### Formation energy, density and maximum zone-centre phonon frequency without LO shift of crystals that contain lanthanum: calculated values

The formation energy, density and maximum zone-centre phonon frequency without LO shift of 8 crystals that contain lanthanum are given below. These values come from calculations with MACE-MPA-0 in MACE.

| crystal | structure | formation energy (eV/atom) | density (g/cm³) | max. phonon at Γ, no LO shift (cm⁻¹) |
|---|---|---|---|---|
| LaIr5 | P6/mmm | −0.2847 | 16.69 | 170.9 |
| La2GaCu | P4/mmm | −0.3614 | 6.69 | 119.0 |
| LaTiRu2O6 | R3 | −2.0884 | 6.66 | 555.6 |
| CsLaSn2O6 | I-42m | −2.1032 | 6.97 | 636.3 |
| KLaTiO4 | P4/nmm | −3.1537 | 4.70 | 855.3 |
| LaSc2AlO6 | R32 | −3.3308 | 4.59 | 668.5 |
| LaY2AlO6 | Pmn2_1 | −3.3310 | 5.09 | 637.1 |
| La2LuScO6 | P4/mmm | −3.4299 | 6.90 | 755.1 |

The maximum zone-centre phonon frequency without LO shift and the formation energy are roughly opposed here. A higher maximum zone-centre phonon frequency without LO shift generally comes with a lower formation energy. An example against the trend is KLaTiO4 compared with LaY2AlO6. With 855.3 cm⁻¹ against 637.1 cm⁻¹, KLaTiO4 has the higher maximum zone-centre phonon frequency without LO shift. Its formation energy, however, is higher: −3.1537 eV/atom against −3.3310 eV/atom. Look at the column for the maximum zone-centre phonon frequency without LO shift. Its largest entry, 855.3 cm⁻¹, is that of KLaTiO4. Its smallest entry, 119.0 cm⁻¹, is that of La2GaCu.